The table lists the mean nearest-neighbour distance, density of states near the Fermi level and work function of 8 films with (110) faces. All values were calculated with PBE in GPAW 26.7.0.

| crystal | crystal structure | film | mean nearest-neighbour distance (Å) | DOS within 0.2 eV of the Fermi level (states/eV per atom) | work function (eV) |
|---|---|---|---|---|---|
| K(110) | bcc | 18.7 Å | 4.54 | 0.880 | 2.40 |
| In(110) | bcc | 13.5 Å | 3.28 | 0.532 | 3.82 |
| TiAl(110) | P4/mmm | 12.0 Å | 2.80 | 0.946 | 4.06 |
| Ta2W5Si5Ge3(110) | – | 12 Å, Ta at the surface | 2.58 | 0.512 | 4.40 |
| GaCo2Sn(110) | P4/mmm | 8.6 Å | 2.52 | 0.755 | 4.51 |
| Ni4Mo(110) | I4/m | 4.1 Å | 2.46 | 1.440 | 4.63 |
| AlFeCo2(110) | P4/mmm | 4.0 Å | 2.40 | 1.182 | 4.73 |
| V(110) | – | 11 Å, V at the surface | 2.53 | 1.714 | 4.77 |

The density of states near the Fermi level is highest for V(110), at 1.714 states/eV per atom, and lowest for Ta2W5Si5Ge3(110), at 0.512 states/eV per atom. The work function mostly follows the density of states near the Fermi level. A higher density of states near the Fermi level usually comes with a larger work function. Not every crystal fits. K(110) has the higher density of states near the Fermi level (0.880 states/eV per atom, against 0.512 states/eV per atom for Ta2W5Si5Ge3(110)) but the smaller work function (2.40 eV, against 4.40 eV). Likewise, TiAl(110) has a higher density of states near the Fermi level than GaCo2Sn(110) (0.946 states/eV per atom against 0.755 states/eV per atom), while its work function is smaller (4.06 eV against 4.51 eV).